For 14 films with (001) faces we list here the mean nearest-neighbour distance and surface energy, which were obtained from calculations with SevenNet-0, carried out in SevenNet.

\begin{tabular}{lrrrr}
\hline
crystal & crystal structure & film & mean nearest-neighbour distance (Å) & surface energy (J/m²) \\
\hline
SiGeO4(001) & P2\_1/c & 4.7 Å & 1.659 & 0.6 \\
TaNO(001) & C2/m & 6.4 Å & 1.941 & 1.0 \\
ZnF2(001) & rutile & 7.8 Å & 1.969 & 0.7 \\
HfTi4N4(001) & I4/m & 8.4 Å & 2.047 & 1.5 \\
NiSi(001) & P2\_13 & 8.9 Å & 2.313 & 0.6 \\
IrAs2(001) & P2\_1/c & 11.4 Å & 2.440 & 0.9 \\
PdSe2(001) & Pa-3 & 6.3 Å & 2.482 & 0.0 \\
TiSi2(001) & Fddd & 8.6 Å & 2.518 & 1.2 \\
Al(001) & fcc & 6.1 Å & 2.821 & 0.7 \\
Ta(001) & bcc & 11.5 Å & 2.835 & 2.7 \\
Na2CdFeAs2(001) & P-4m2 & 7.2 Å & 2.851 & 0.2 \\
TaSb2(001) & C2/m & 21.4 Å & 2.861 & 1.3 \\
LaAs(001) & rock salt & 9.3 Å & 3.038 & 0.6 \\
Cd(001) & fcc & 6.8 Å & 3.174 & 0.4 \\
\hline
\end{tabular}

Of the crystals listed, Ta(001) has the highest surface energy, 2.7 J/m², and PdSe2(001) the lowest, at 0.0 J/m². In this table the surface energy does not follow the mean nearest-neighbour distance in any evident manner.